We ran MACE-MPA-0 calculations in MACE 0.3.16 for 14 crystals that contain ruthenium. The table shows the resulting volume per atom, elastic constant C12 and density.

| crystal | structure | volume per atom (Å³) | C12 (GPa) | density (g/cm³) |
|---|---|---|---|---|
| Ti7Al4Ru3 | P4mm | 15.7 | 78.15 | 5.653 |
| RuSi2 | fluorite | 15.3 | 171.82 | 5.697 |
| LiCuRu2O6 | R32 | 10.2 | 174.15 | 5.992 |
| Sr3HfRuO7 | I4mm | 14.3 | 70.82 | 6.343 |
| Al2NiCuRu | I4mm | 13.0 | 147.65 | 7.076 |
| Ti2FeRu | P4/mmm | 13.8 | 80.91 | 7.580 |
| Ni2RuSi | Heusler | 11.9 | 222.70 | 8.619 |
| Ru2SiGe | P4/mmm | 13.2 | 176.11 | 9.518 |
| Co2NiRu | P4/mmm | 11.8 | 163.91 | 9.794 |
| Ni2Ru3 | P-3m1 | 13.9 | 297.60 | 10.024 |
| Co2RuMo | P4/mmm | 12.6 | 190.01 | 10.415 |
| PdRuGe | P6_3/mmc | 14.3 | 283.12 | 10.880 |
| CoRu7 | Im-3m | 14.0 | 309.95 | 11.364 |
| Co3Ir2Ru | P3m1 | 12.9 | 207.54 | 14.197 |

A higher elastic constant C12 mostly goes with a higher density here. An example against the trend: RuSi2 has an elastic constant C12 of 171.82 GPa, Ti2FeRu one of 80.91 GPa. The density of RuSi2 is 5.697 g/cm³, which is lower than 7.580 g/cm³ for Ti2FeRu. LiCuRu2O6 has an elastic constant C12 of 174.15 GPa and Ru2SiGe one of 176.11 GPa. Their density values, 5.992 g/cm³ and 9.518 g/cm³, lie well apart.